In this example we look at 12 crystals that contain indium. For each of them the table gives the transverse speed of sound, density and longitudinal speed of sound, all calculated with r2SCAN using the unnamed code.

```
crystal        structure  transverse speed of sound (km/s)  density (g/cm³)  longitudinal speed of sound (km/s)
In2Ru               Fddd                               2.3            10.01                                4.49
InAs           rock salt                               2.2             6.87                                4.10
InN          zinc blende                               2.8             6.85                                5.57
GaIn3Sb4           P-43m                               2.0             5.58                                3.63
GaInSb2            P-4m2                               2.2             5.56                                3.86
In2Cu2Se3S            C2                               2.1             5.48                                4.20
In6Sb3AsP2          Pmm2                               2.2             5.37                                4.02
AlIn2Sb3          C222_1                               2.2             5.20                                3.96
AlIn2Sb3            Imm2                               2.2             5.20                                3.96
In2AsP            Pmn2_1                               2.5             5.15                                4.50
Al2In2SbAs3           Pm                               2.6             4.82                                4.68
AlInP2                Cm                               3.4             3.69                                6.06
```

There is a clear trend between the transverse speed of sound and the longitudinal speed of sound. On the whole, the crystals with a higher transverse speed of sound also show a higher longitudinal speed of sound. The comparison of GaInSb2 with In2Cu2Se3S goes against the trend. Although GaInSb2 has the higher transverse speed of sound of the two, 2.2 km/s rather than 2.1 km/s, its longitudinal speed of sound is lower: 3.86 km/s against 4.20 km/s.

It can also help to split the table into groups. The 3 crystals that contain phosphorus have a mean transverse speed of sound of 2.7 km/s, while the rest have a mean of 2.3 km/s. Of all the crystals listed, AlInP2 has the highest transverse speed of sound (3.4 km/s) and GaIn3Sb4 the lowest (2.0 km/s).